This table gives calculated shear modulus, maximum zone-centre phonon frequency without LO shift and formation energy for 19 crystals that contain indium. The method is PET-OMat-S, and the program is UPET.

```
crystal            shear modulus (GPa)  max. phonon at Γ, no LO shift (cm⁻¹)  formation energy (eV/atom)
Sc5In2N7 (I-4m2)                  45.6                                639.10                     -1.1757
Zr4In2CN (P-3m1)                  68.3                                570.99                     -0.9340
Al2InAsN2 (Imm2)                  48.4                                729.75                     -0.6489
Al3In2P5 (Imm2)                   40.0                                429.54                     -0.4658
Al2GaIn2P5 (Imm2)                 40.2                                426.99                     -0.4197
ZnInPt (Imma)                     29.6                                253.78                     -0.3397
ScCrInC (P-6m2)                   60.0                                588.46                     -0.2770
GaIn2As3 (I-4m2)                  27.5                                228.95                     -0.2501
In6AsP5 (Pmm2)                    30.4                                319.66                     -0.2294
In2PtBi2 (C2/c)                   15.9                                128.33                     -0.1910
AlIn3Bi2As2 (Cm)                  21.0                                306.77                     -0.0969
InCuAu2 (I4/mmm)                  12.5                                148.62                     -0.0889
Mg14ZnIn (Amm2)                   17.0                                256.73                     -0.0176
MnAlIn (Fmmm)                     51.3                                351.32                     -0.0109
GaInBAs3 (Imm2)                   38.5                                541.58                      0.0295
InNi2Sb (P4/mmm)                  11.1                                165.62                      0.0383
Al11In (Amm2)                      9.7                                295.91                      0.0695
In2CS (R3m)                       31.0                                503.69                      0.2480
MnCrInCu (P4mm)                   35.1                                217.49                      0.3068
```

As a rule, though not without exceptions, a higher maximum zone-centre phonon frequency without LO shift goes with a higher shear modulus in this table. The tendency does not hold for AlIn3Bi2As2 and MnCrInCu. The maximum zone-centre phonon frequency without LO shift of AlIn3Bi2As2 is higher (306.77 cm⁻¹ against 217.49 cm⁻¹), but its shear modulus is lower (21.0 GPa against 35.1 GPa). The shear modulus ranges from 9.7 GPa for Al11In to 68.3 GPa for Zr4In2CN. A mean shear modulus of 54.1 GPa holds for the 3 crystals that contain nitrogen, against 29.4 GPa for the rest.